For 7 point defects in crystals that contain aluminium, the density of states near the Fermi level and change in volume per atom were calculated with PBEsol using the unnamed plane-wave code, and the results are gathered in the following table.

| crystal | crystal structure | defect | DOS within 0.4 eV of the Fermi level (states/eV per atom) | change in volume (%) |
|---|---|---|---|---|
| Al3Ir | P6_3/mmc | 12.5% Pt | 0.25 | 0.31 |
| Al3Rh2Ru | P4/mmm | In-doped, cell of 24 atoms | 0.32 | 2.16 |
| Al | I4/mmm | V-doped, cell of 36 atoms | 0.43 | -1.10 |
| Al2BiP | R-3m | 12.5% Hf, −1.2% biaxial strain in the (0001) plane | 0.47 | -0.09 |
| La3AlO | Pm-3m | S-doped, cell of 40 atoms | 0.70 | 3.57 |
| Ti2Al3Co | Pmm2 | 16.7% Ga | 0.80 | -0.67 |
| Al4Co3Ni2Ru3 | P2/m | 16.7% Pd | 0.97 | 1.71 |

For the crystals considered here, knowing the density of states near the Fermi level says little about the change in volume per atom, as no consistent relation between them can be seen. Within this set, S-doped La3AlO has the largest change in volume per atom, at 3.57 %, whereas V-doped Al has the smallest change in volume per atom, at -1.10 %.